The table below lists minimum direct gap and effective electron mass for 15 crystals that contain tin, calculated with vdW-DF-cx in SIESTA. Structural relaxation had been carried out earlier with PBE, not with the method of these calculations.

```
crystal,structure,minimum direct gap (eV),electron mass (mₑ)
Cs2SnPbCl6,P4/mmm,1.4,0.24
MgSnO3,R3m,1.2,0.18
Ge3SnO8,Immm,0.6,0.17
HfSnPb2O6,Pmm2,2.0,0.42
Zr3Sn3N8,R-3m,1.7,0.52
Mg2SiSnO6,Cm,2.3,0.32
SrHfSnPbO6,Pmmm,3.2,0.46
MgZnSn2O6,R3,1.9,0.22
SnSiO4,C2,2.4,0.68
HfSn3O8,Pmm2,1.3,0.21
CsRbSn2Br6,P4/mmm,0.7,0.14
CaZnSn2O6,R3,2.0,0.24
ZrSnPb2O6,Pmm2,2.6,0.37
SiGe2SnO8,Cmm2,1.2,0.22
ZrHfSnO6,P3m1,2.9,0.64
```

A larger minimum direct gap mostly goes together with a larger effective electron mass in this table. One departure from this concerns Mg2SiSnO6 and Zr3Sn3N8. Although the minimum direct gap of Mg2SiSnO6 is larger, at 2.3 eV against 1.7 eV, its effective electron mass is smaller, at 0.32 mₑ against 0.52 mₑ. The mean effective electron mass is 0.51 mₑ among the 3 crystals that contain zirconium and 0.29 mₑ among the remainder. The effective electron mass ranges from 0.14 mₑ for CsRbSn2Br6 to 0.68 mₑ for SnSiO4.